For 19 crystals of space group P-4m2, the table gives density, minimum direct gap and volume per atom. The values come from RPBE calculations run in GPAW. The mean atomic mass is not a calculated result. It follows from the formula.

| crystal | density (g/cm³) | minimum direct gap (eV) | volume per atom (Å³) | mean atomic mass (u) |
|---|---|---|---|---|
| HgPbS2 | 5.97 | 1.110 | 32.81 | 118.0 |
| CdHgS2 | 5.68 | 0.351 | 27.57 | 94.3 |
| GaAlSb2 | 4.57 | 0.316 | 30.91 | 85.1 |
| MgHgS2 | 4.64 | 1.190 | 25.84 | 72.3 |
| ZrHf3O8 | 8.95 | 4.324 | 11.66 | 62.9 |
| Al2SbAs | 3.81 | 0.751 | 27.34 | 62.7 |
| GaAlAs2 | 4.20 | 0.794 | 24.39 | 61.6 |
| Ga2AsP | 4.39 | 0.667 | 23.19 | 61.3 |
| CdZnS2 | 4.23 | 1.427 | 23.77 | 60.5 |
| B2SbAs | 5.54 | 0.959 | 16.37 | 54.6 |
| AlInP2 | 3.53 | 1.547 | 23.96 | 50.9 |
| Si3Sn | 3.45 | 0.570 | 24.39 | 50.7 |
| LaNbO4 | 6.20 | 2.047 | 13.21 | 49.3 |
| Al2AsP | 2.93 | 1.605 | 22.66 | 40.0 |
| Si3Ge | 3.00 | 0.784 | 21.68 | 39.2 |
| ZnBeS2 | 3.24 | 3.233 | 17.77 | 34.6 |
| ScNbO4 | 5.03 | 2.116 | 11.10 | 33.6 |
| NbAlO4 | 4.93 | 2.169 | 10.32 | 30.6 |
| SiC3 | 3.23 | 1.795 | 8.23 | 16.0 |

HgPbS2 and SiC3 mark the two ends of the range in volume per atom, with 32.81 Å³ and 8.23 Å³. On the whole, volume per atom follows mean atomic mass: where the mean atomic mass is higher, the volume per atom tends to be larger.

The trend does not hold for ZrHf3O8 and Si3Sn. Although the mean atomic mass of ZrHf3O8 is higher (62.9 u versus 50.7 u), its volume per atom is smaller (11.66 Å³ versus 24.39 Å³). For the 4 entries that contain oxygen, the mean volume per atom comes to 11.57 Å³, while the rest come to 23.39 Å³.